# The band gaps of crystals of two elements

The table lists the band gaps of 14 crystals of two elements, calculated with evGW0@r2SCAN in VASP. The geometries used here come from an earlier relaxation with r2SCAN+rVV10. The column for mean atomic mass reflects only the formula of each crystal, not any calculated property.

\begin{tabular}{lrr}
\hline
crystal & mean atomic mass (u) & band gap (eV) \\
\hline
CO2 (Cmce) & 14.7 & 10.9 \\
CO2 (rutile) & 14.7 & 10.9 \\
CO2 (P4\_2/mnm) & 14.7 & 10.9 \\
Se2C (Pa-3) & 56.7 & 4.7 \\
Se2C (Pna2\_1) & 56.7 & 4.4 \\
Se2C (rutile) & 56.7 & 4.4 \\
Te2C (Pa-3) & 89.1 & 2.6 \\
PbO (P4/nmm) & 111.6 & 2.1 \\
Te2C (Pbcn) & 89.1 & 1.9 \\
WS2 (P6\_3/mmc) & 82.7 & 1.5 \\
WSe2 (P6\_3/mmc) & 113.9 & 1.4 \\
BP (P6\_3/mmc) & 20.9 & 1.2 \\
WTe2 (P6\_3/mmc) & 146.3 & 1.2 \\
PbS (P4/nmm) & 119.6 & 1.1 \\
\hline
\end{tabular}

Along the series WS2 1.5 eV, WSe2 1.4 eV, WTe2 1.2 eV, in which a single element descends one group, each step gives a lower value of the band gap. Crystals with a higher mean atomic mass generally have a smaller band gap. Take Te2C (Pa-3) and BP. The mean atomic mass of Te2C (Pa-3) is higher, 89.1 u against 20.9 u, but its band gap, 2.6 eV, is larger than that of BP, 1.2 eV. A mean band gap of 8.7 eV applies to the 4 crystals that contain oxygen, while the rest average 2.4 eV.